Here are 17 point defects in crystals that contain cobalt together with their maximum shift of a host atom and defect formation energy. These values are calculated, not measured: the method is PET-OMat-S, and the program is UPET.

| crystal | crystal structure | defect | max. shift of a host atom (Å) | defect formation energy (eV) |
|---|---|---|---|---|
| CoNiSi2 | Pmc2_1 | Si vacancy (next to 2 Co, 4 Ni and 2 Si), cell of 31 atoms | 0.117 | 2.5 |
| HfCoSi | Imm2 | Hf vacancy, −0.75% biaxial strain in the (110) plane, cell of 23 atoms | 1.054 | 1.4 |
| CoNiGe4 | R-3m | Ge-on-Co antisite, cell of 24 atoms | 0.181 | 2.1 |
| Fe6CoPt | P4/mmm | Co vacancy, cell of 31 atoms | 0.065 | 1.8 |
| TaCo6Mo | P4/mmm | Mo vacancy, cell of 31 atoms | 0.046 | 3.0 |
| VCoSb | half-Heusler | V vacancy, cell of 23 atoms | 0.129 | −0.2 |
| AlCo | P4/mmm | Co vacancy, −0.5% biaxial strain in the (001) plane, cell of 31 atoms | 0.063 | 0.2 |
| CoNiSi4 | R-3m | Co-on-Si antisite (4-fold site), cell of 24 atoms | 0.068 | 0.9 |
| TaCo2 | R-3m | Co vacancy (site 2 of 2), +1% biaxial strain in the (111) plane, cell of 23 atoms | 0.055 | 1.9 |
| Al5Co | P2/m | Al-on-Co antisite, cell of 36 atoms | 0.133 | 0.2 |
| Al4Co3Ru | P4/mmm | Co-on-Al antisite (8-fold site), cell of 32 atoms | 0.030 | 1.8 |
| Co3Si2 | P-6m2 | Si vacancy (8-fold site), cell of 29 atoms | 0.309 | 2.6 |
| Co2NiSi6 | Immm | Si-on-Co antisite, cell of 36 atoms | 0.159 | 3.3 |
| CoNi3Si3Ge | Pm | Ge-on-Ni antisite (next to 2 Co, 2 Ge, 2 Ni and 4 Si), cell of 32 atoms | 0.276 | 2.5 |
| CoCl2 | – | Co-on-Cl antisite, sheet, cell of 36 atoms | 0.115 | 5.9 |
| Hf2CoCu | P4/mmm | Hf vacancy, cell of 31 atoms | 0.259 | 1.8 |
| CoCu2SiS4 | I-42m | Si-on-Cu antisite, cell of 32 atoms | 0.106 | 1.4 |

The highest defect formation energy in the table belongs to the Co-on-Cl antisite in CoCl2 (5.9 eV). The lowest belongs to the V vacancy in VCoSb (−0.2 eV). Plotting maximum shift of a host atom against defect formation energy for this table would show a scatter without a clear trend. If we pick out the 3 crystals that contain aluminium, their mean defect formation energy is 0.7 eV, compared with 2.2 eV for the remaining ones. The defect energies are for neutral defects, with atoms exchanged with the pure elements.